The following table summarises the maximum atomic spin moment and maximum gap near the Fermi level of 12 point defects in crystals that contain oxygen, each calculated with LDA as implemented in CP2K. We did not relax the structures again. They had already been relaxed with PBE.

| crystal | crystal structure | defect | max. spin moment of an atom (μB) | max. gap near the Fermi level (eV) |
|---|---|---|---|---|
| AlInO3 | Imma | 16.7% N | 0.871 | 0.33 |
| FeBO3 | R-3c | Ni-doped, cell of 40 atoms | 4.030 | 0.38 |
| TiMnO3 | R-3 | Sb-doped, cell of 40 atoms | 4.597 | 0.49 |
| MnO | R-3m | Mn vacancy, cell of 27 atoms | 4.618 | 0.66 |
| Mg2Se3C2O3 | C2 | P-doped, cell of 30 atoms | 0.541 | 1.46 |
| PbTiO3 | I4/m | 12.5% V | 0.928 | 1.82 |
| Al3GaO6 | R3 | Pb-doped, cell of 40 atoms | 0.460 | 1.90 |
| Sc2O3 | R-3c | 6.25% Pb | 0.361 | 2.11 |
| ScGaO3 | R3c | Hg-doped, cell of 40 atoms | 0.120 | 2.40 |
| MgGa2O4 | spinel | Mg vacancy, cell of 27 atoms | 0.497 | 2.44 |
| AlGa3O6 | R3 | Ga vacancy (site 1 of 3), cell of 39 atoms | 0.500 | 2.58 |
| AlGaO3 | R3c | Ga vacancy, cell of 39 atoms | 0.508 | 3.24 |

The maximum atomic spin moment is largest for the Mn vacancy in MnO (4.618 μB) and smallest for Hg-doped ScGaO3 (0.120 μB). Looking down the table, one sees that the maximum atomic spin moment mostly runs opposite to the maximum gap near the Fermi level: crystals with a larger maximum gap near the Fermi level usually have a smaller maximum atomic spin moment. The Ga vacancy in AlGaO3 is an exception to this trend: its maximum gap near the Fermi level is larger than that of Sc2O3 with 6.25% Pb (3.24 eV against 2.11 eV), yet its maximum atomic spin moment is larger (0.508 μB against 0.361 μB). The 5 crystals that contain gallium have a mean maximum atomic spin moment of 0.417 μB, compared with 2.278 μB for the remaining crystals.